## Change in volume per atom, gap between filled and empty levels and substitution energy for a set of zirconium-doped crystals

Below are 10 zirconium-doped crystals with their change in volume per atom, gap between filled and empty levels and substitution energy. I computed every value in the unnamed plane-wave code at the PBEsol level.

| crystal | crystal structure | defect | change in volume (%) | gap between filled and empty levels (eV) | substitution energy (eV) |
|---|---|---|---|---|---|
| Ga2O3 | C2/m | Zr-doped, cell of 30 atoms | 4.334 | 0.0 | −1.7 |
| TiSnO4 | Cmmm | Zr-doped, cell of 24 atoms | 2.744 | 1.8 | −1.0 |
| YN | rock salt | Zr-doped, cell of 54 atoms | −0.959 | 0.0 | −0.8 |
| LaAlO3 | R-3c | Zr-doped, cell of 40 atoms | −0.311 | 0.2 | 3.3 |
| MgTa2O6 | P4_2/mnm | Zr-doped, cell of 36 atoms | 1.303 | 0.0 | 1.1 |
| MgTaNbO6 | P-42_1m | Zr-doped, cell of 36 atoms | 1.309 | 0.0 | 0.3 |
| TiSiC2 | R3m | Zr-doped, −1% biaxial strain in the (0001) plane, cell of 64 atoms | 0.476 | 1.1 | 0.5 |
| Sc2Au2GeSn | P-4m2 | Zr-doped, cell of 24 atoms | 0.244 | 0.0 | 1.0 |
| CaF2 | fluorite | Zr-doped, cell of 24 atoms | −0.434 | 0.3 | 4.5 |
| TiSiO4 | C2 | Zr-doped, cell of 36 atoms | 0.970 | 3.8 | −0.4 |

Across this table, the substitution energy shows no clear dependence on the gap between filled and empty levels. Of the crystals in the table, 3 contain titanium. Their mean gap between filled and empty levels is 2.2 eV, while the others average 0.1 eV.

Defect energies in this data set refer to neutral defects, with atoms exchanged with the pure elements.